For 12 silicon-doped crystals that contain germanium, I computed the change in volume per atom and gap between filled and empty levels with the unnamed code at the r2SCAN+rVV10 level, and the results are collected in the following table.

```
crystal	crystal structure	defect	change in volume (%)	gap between filled and empty levels (eV)
CdGeP2	I-42d	Si-doped, cell of 32 atoms	0.55	0.100
ZnGeP2	I-42d	Si-doped, cell of 32 atoms	0.42	0.000
Al6Ge5	R-3c	Si-doped, cell of 66 atoms	-0.21	0.650
GeSe	Pnma	Si-doped, cell of 32 atoms	-0.41	0.968
PdGeS3	C2/m	Si-doped, cell of 30 atoms	-0.50	1.341
ZnAg2GeTe4	I-4	Si-doped, cell of 32 atoms	-0.52	0.535
ZnGeO3	R-3	Si-doped, cell of 40 atoms	-1.09	3.393
CuIrGeS4	Imma	Si-doped, cell of 28 atoms	-1.09	0.850
In2Ge2O7	Fd-3m	Si-doped, cell of 44 atoms	-1.15	2.095
Li2GeO3	Cmc2_1	Si-doped, cell of 36 atoms	-1.25	4.589
GeSb4Te7	P-3m1	Si-doped, cell of 48 atoms	-1.84	0.000
GeBi2Te4	R-3m	Si-doped, cell of 28 atoms	-2.74	0.000
```

Crystals that contain oxygen, of which there are 3, average 3.359 eV in gap between filled and empty levels, while the others average 0.494 eV. The change in volume per atom does not follow the gap between filled and empty levels in any evident way here.